Calculated Young's modulus, mean nearest-neighbour distance, Poisson's ratio and Debye temperature of crystals with the Heusler structure that contain ruthenium

The table lists Young's modulus, mean nearest-neighbour distance, Poisson's ratio and Debye temperature for 10 crystals with the Heusler structure that contain ruthenium, calculated with PBEsol in GPAW 26.7.0.

| crystal | Young's modulus (GPa) | mean nearest-neighbour distance (Å) | Poisson's ratio | elastic Debye temperature (K) |
|---|---|---|---|---|
| AlRu2Mo | 256.5 | 2.623 | 0.338 | 436.5 |
| LuTiRu2 | 200.2 | 2.740 | 0.317 | 346.7 |
| FeRu2Sn | 252.8 | 2.663 | 0.312 | 408.3 |
| TiAlRu2 | 262.2 | 2.611 | 0.308 | 480.7 |
| Al2NiRu | 236.5 | 2.533 | 0.299 | 513.2 |
| AlGaRu2 | 283.3 | 2.587 | 0.291 | 481.0 |
| HfRu2Sn | 298.2 | 2.759 | 0.275 | 395.9 |
| TaAlRu2 | 357.7 | 2.654 | 0.270 | 469.9 |
| Al2RhRu | 311.8 | 2.578 | 0.259 | 547.1 |
| Al2CoRu | 298.2 | 2.522 | 0.258 | 581.0 |

The Poisson's ratio is mostly lower where the Young's modulus is higher. Against this tendency, the Young's modulus of AlRu2Mo exceeds that of Al2NiRu (256.5 GPa against 236.5 GPa), while its Poisson's ratio is higher: 0.338 against 0.299. The Poisson's ratio is highest for AlRu2Mo, at 0.338, and lowest for Al2CoRu, at 0.258.